Calculated transverse speed of sound, longitudinal speed of sound and volume per atom of crystals that contain copper

Below are calculated values of transverse speed of sound, longitudinal speed of sound and volume per atom for 12 crystals that contain copper. The calculations used PBEsol in VASP.

| crystal | transverse speed of sound (km/s) | longitudinal speed of sound (km/s) | volume per atom (Å³) |
|---|---|---|---|
| Cu3SbTe4 (I-42m) | 1.70 | 3.6 | 27.22 |
| Al2Cu (antifluorite) | 3.77 | 6.6 | 15.67 |
| Nb2AlCu (Pmmm) | 2.78 | 5.7 | 15.45 |
| Al5Cu (C2/m) | 3.13 | 6.3 | 15.25 |
| CuBSeS (P-4) | 3.39 | 6.1 | 15.15 |
| CuAuO (Cmme) | 0.60 | 3.5 | 14.81 |
| Ti2AlCu (Pmmm) | 3.28 | 6.2 | 14.71 |
| TiTaCuRu (P4mm) | 2.56 | 5.2 | 14.53 |
| AlCuAg (Imm2) | 2.20 | 4.8 | 14.13 |
| CuPd3 (I4/mmm) | 2.23 | 4.8 | 13.83 |
| Al2GaCu3O6 (C2/m) | 3.68 | 7.1 | 10.26 |
| Mg3CuO4 (Pm-3m) | 4.91 | 8.4 | 9.25 |

Mg3CuO4 has the highest transverse speed of sound in the table, at 4.91 km/s. CuAuO has the lowest, at 0.60 km/s. Where the longitudinal speed of sound is higher, the transverse speed of sound is mostly higher too. Al5Cu has a higher longitudinal speed of sound than CuBSeS, at 6.3 km/s against 6.1 km/s. Yet its transverse speed of sound is lower, at 3.13 km/s against 3.39 km/s.